Table of band gaps for crystals that contain gallium

GPAW 26.7.0 was used to calculate band gaps at the r2SCAN+D3(BJ) level for 9 crystals that contain gallium, and the table reports the values obtained. The crystal structures were relaxed beforehand with PBE. Unlike the other quantities, the mean atomic mass requires no calculation of the crystal. It is fixed by the formula.

<table>
<tr><th>crystal</th><th>structure</th><th>mean atomic mass (u)</th><th>band gap (eV)</th></tr>
<tr><td>Al2Ga2P3N</td><td>Cm</td><td>37.54</td><td>1.393</td></tr>
<tr><td>LiGaF4</td><td>R-3m</td><td>25.44</td><td>4.968</td></tr>
<tr><td>GaN</td><td>wurtzite</td><td>41.87</td><td>2.263</td></tr>
<tr><td>AlGaSbP</td><td>P3m1</td><td>62.36</td><td>0.592</td></tr>
<tr><td>Ga2SbAs</td><td>R3m</td><td>84.03</td><td>0.000</td></tr>
<tr><td>GaInAsP</td><td>Pmm2</td><td>72.61</td><td>0.508</td></tr>
<tr><td>Ga2AsP</td><td>P3m1</td><td>61.34</td><td>1.093</td></tr>
<tr><td>Ga3Sb2P</td><td>I-4m2</td><td>80.61</td><td>0.288</td></tr>
<tr><td>AlGa2As3</td><td>Imm2</td><td>65.20</td><td>1.149</td></tr>
</table>

Band gap and mean atomic mass tend to move in opposite directions in this table. Compare GaN (band gap 2.263 eV, mean atomic mass 41.87 u) with Al2Ga2P3N (band gap 1.393 eV, mean atomic mass 37.54 u). Here the crystal with the larger band gap has the higher mean atomic mass. Of all entries, LiGaF4 has the largest band gap, 4.968 eV, and Ga2SbAs the smallest, 0.000 eV.

These results do not establish that all listed crystals can be made, and some of them exist only on paper.